## Table of density and formation energy for crystals that contain zirconium

16 crystals that contain zirconium were calculated with PBE in the unnamed plane-wave code. The table gives their density and formation energy.

```
crystal,density (g/cm³),formation energy (eV/atom)
ZrV2N3 (I4/mmm),6.421,-1.13
Zr2Ni2IrRuSi4 (C222),7.955,-0.82
Zr5Ta3Si8 (Pmm2),7.253,-0.42
ZrTaMo2Si4 (Pmm2),7.500,-0.21
Zr5Nb2N7 (C2/m),7.461,-1.52
Ba2ZrSnO6 (Fm-3m),6.515,-2.75
ZrTaNbN3 (P3m1),10.064,-1.19
NaZr2HO5 (Cm),4.010,-2.61
ZrTa2Nb2N5 (R3m),10.669,-1.07
ZrCrMoN3 (P3m1),7.502,-0.70
ZrTaAl4Co6 (Pmm2),7.790,-0.46
Zr4Pd3PtSi4 (Pm),8.274,-1.06
ZrHfO4 (I4_1md),7.126,-3.41
Zr2Ta3N5 (R-3m),11.711,-1.20
Zr2Si3Ge3C2 (R3m),4.771,0.17
ZrHfTa2O8 (Pmmm),8.398,-2.93
```

In this set, formation energy shows no clear dependence on density. A pair close in density is Zr4Pd3PtSi4 and ZrHfTa2O8 (8.274 g/cm³, 8.398 g/cm³). Their formation energies are -1.06 eV/atom and -2.93 eV/atom. The formation energy is highest for Zr2Si3Ge3C2 at 0.17 eV/atom and lowest for ZrHfO4 at -3.41 eV/atom.